# Computed densities of states near the Fermi level of crystals that contain silver

For 6 crystals that contain silver, the densities of states near the Fermi level listed in the table are results of calculations carried out with GPAW 26.7.0 at the rSCAN level. The geometries entering these calculations stem from an earlier relaxation with LDA. The column of mean atomic masses derives from the formulas and not from the calculations.

```
crystal            DOS within 0.2 eV of the Fermi level (states/eV per atom)  mean atomic mass (u)
TiAgIrMo (Pmm2)                                                        0.876                   111
AgAuSeS (R3m)                                                          0.758                   104
NbAgIrMo (Pmm2)                                                        0.726                   122
TaAgIrMo (Pmm2)                                                        0.705                   144
AgIrWMo (Pmm2)                                                         0.635                   145
Li2AgSn (Heusler)                                                      0.254                    60
```

Of the crystals in the table, TiAgIrMo has the highest density of states near the Fermi level, at 0.876 states/eV per atom, while Li2AgSn has the lowest, at 0.254 states/eV per atom. The densities of states near the Fermi level do not follow the mean atomic masses in any recognisable way across these crystals.